Computed distance to the site's neighbours and maximum gap near the Fermi level of point defects in crystals that contain lead

We calculated distance to the site's neighbours and maximum gap near the Fermi level for 11 point defects in crystals that contain lead. The method was PBE and the program was VASP 6.6.1. The results are collected in the table below.

| crystal | crystal structure | defect | mean distance to neighbours (Å) | max. gap near the Fermi level (eV) |
|---|---|---|---|---|
| ScNbPb2O6 | Amm2 | 8.33% N | 2.21 | 2.1 |
| ZrTiPb2O6 | Pmm2 | 8.33% N | 2.14 | 1.6 |
| TiSnPb2O6 | P4mm | Bi-doped, cell of 40 atoms | 2.20 | 1.5 |
| La2PbS4 | I-42d | Au-doped, cell of 28 atoms | 3.06 | 1.5 |
| HfSnPb2O6 | Amm2 | 8.33% N | 2.16 | 1.3 |
| PbTiO3 | Cmm2 | 16.7% In, +1% biaxial strain in the (110) plane | 2.30 | 1.0 |
| Si2PbN4 | I-42d | In-doped, cell of 28 atoms | 2.12 | 0.9 |
| MgPbSeS | Cm | 25% Cl, −1.6% biaxial strain in the (11-20) plane | 2.94 | 0.6 |
| PbS | rock salt | 12.5% Au | 2.95 | 0.4 |
| NbAlPb2O6 | Pmm2 | 16.7% N | 2.01 | 0.3 |
| Pb3TeSeS | P3m1 | Bi-doped, cell of 24 atoms | 3.22 | 0.3 |

Averaged over the 6 crystals that contain oxygen, the maximum gap near the Fermi level is 1.3 eV. Averaged over all other crystals, it is 0.7 eV. Put the distance to the site's neighbours column next to the maximum gap near the Fermi level column and no pattern appears. In this set there is no clear link between them.